## Bismuth-doped crystals: change in volume per atom and distance to the site's neighbours

Below are 16 bismuth-doped crystals. The columns give their change in volume per atom and distance to the site's neighbours. These values come from PBE+D3(BJ) calculations in GPAW.

| crystal | crystal structure | defect | change in volume (%) | mean distance to neighbours (Å) |
|---|---|---|---|---|
| GaS | P6_3mc | Bi-doped, cell of 48 atoms | 2.26 | 2.75 |
| ZrSeS | P3m1 | Bi-doped, cell of 27 atoms | 0.51 | 3.07 |
| W3MoSe3S5 | Cm | Bi-doped, cell of 24 atoms | 2.53 | 2.86 |
| SnPb2I6 | P3m1 | Bi-doped, cell of 36 atoms | 0.37 | 3.19 |
| ZrMoS4 | P-6m2 | Bi-doped, cell of 24 atoms | 1.24 | 2.89 |
| WS2 | P6_3/mmc | Bi-doped, cell of 24 atoms | 3.89 | 2.87 |
| GeSnSe3S | P3m1 | Bi-doped, −1.6% biaxial strain in the (0001) plane, cell of 24 atoms | 0.68 | 2.73 |
| Te | P3_121 | Bi-doped, cell of 27 atoms | -0.34 | 2.99 |
| VWTe2S2 | P3m1 | Bi-doped, cell of 24 atoms | 0.53 | 2.93 |
| ZrSnSeS3 | P3m1 | Bi-doped, cell of 24 atoms | 1.43 | 2.71 |
| WMoTe2S2 | P3m1 | Bi-doped, cell of 24 atoms | 4.20 | 2.86 |
| GaCuSb2Te5 | P3m1 | Bi-doped, cell of 36 atoms | 0.11 | 3.02 |
| TiSnS4 | P-3m1 | Bi-doped, −1.2% biaxial strain in the (0001) plane, cell of 24 atoms | 1.45 | 2.99 |
| NbMo3Se8 | Imm2 | Bi-doped, cell of 24 atoms | 5.75 | 2.78 |
| HfTeS | P3m1 | Bi-doped, cell of 27 atoms | -0.44 | 3.06 |
| ZrHfSnSe6 | P3m1 | Bi-doped, cell of 36 atoms | 0.50 | 3.03 |

The distance to the site's neighbours mostly falls as the change in volume per atom grows. A few crystals may break this pattern. An exception: Bi-doped WS2 has a change in volume per atom of 3.89 %, above the 0.68 % of Bi-doped GeSnSe3S. Its distance to the site's neighbours, 2.87 Å, is larger than the 2.73 Å of Bi-doped GeSnSe3S. Another exception follows from Bi-doped WMoTe2S2 and Bi-doped ZrSnSeS3. For Bi-doped WMoTe2S2, the change in volume per atom is 4.20 %. For Bi-doped ZrSnSeS3, it is 1.43 %. So Bi-doped WMoTe2S2 has the larger change in volume per atom. The distance to the site's neighbours of Bi-doped WMoTe2S2, however, is larger: 2.86 Å against 2.71 Å. The largest distance to the site's neighbours belongs to Bi-doped SnPb2I6, with 3.19 Å. The smallest belongs to Bi-doped ZrSnSeS3, with 2.71 Å.